## Results for crystals that contain vanadium: maximum atomic spin moment, density and volume per atom

We calculated the maximum atomic spin moment, density and volume per atom of 8 crystals that contain vanadium with TM, using VASP, and collected the results in this table. No calculation is needed for the mean atomic mass, since the formula fixes it.

| crystal | structure | mean atomic mass (u) | max. spin moment of an atom (μB) | density (g/cm³) | volume per atom (Å³) |
|---|---|---|---|---|---|
| VAu | P4/nmm | 123.96 | 0.69 | 13.51 | 15.2 |
| MgVO3 | Cmcm | 24.65 | 0.99 | 2.93 | 14.0 |
| VCuO2 | P6_3/mmc | 36.62 | 0.40 | 5.99 | 10.2 |
| VPb2O4 | I4/mmm | 75.62 | 1.00 | 9.25 | 13.6 |
| Ca2VO4 | I4/mmm | 27.87 | 0.85 | 3.86 | 12.0 |
| MgV2ZnO6 | Amm2 | 28.76 | 0.99 | 3.39 | 14.1 |
| Sr2VO4 | I4/mmm | 41.45 | 0.91 | 5.22 | 13.2 |
| VZnO3 | Cmcm | 32.86 | 0.99 | 3.85 | 14.2 |

In most cases, the crystals with a higher mean atomic mass also show a higher density. Not every pair fits. The mean atomic mass of MgV2ZnO6 is higher than that of Ca2VO4 (28.76 u against 27.87 u), and still the density of MgV2ZnO6 is lower (3.39 g/cm³ against 3.86 g/cm³). Although its atoms are heavier, MgV2ZnO6 is less dense than Ca2VO4. This comes down to volume per atom, which is 14.1 Å³ for MgV2ZnO6 and 12.0 Å³ for Ca2VO4. Density is mean atomic mass over volume per atom, and here the difference in volume outweighs the difference in mass. The highest density in the table belongs to VAu, at 13.51 g/cm³, and the lowest density belongs to MgVO3, at 2.93 g/cm³.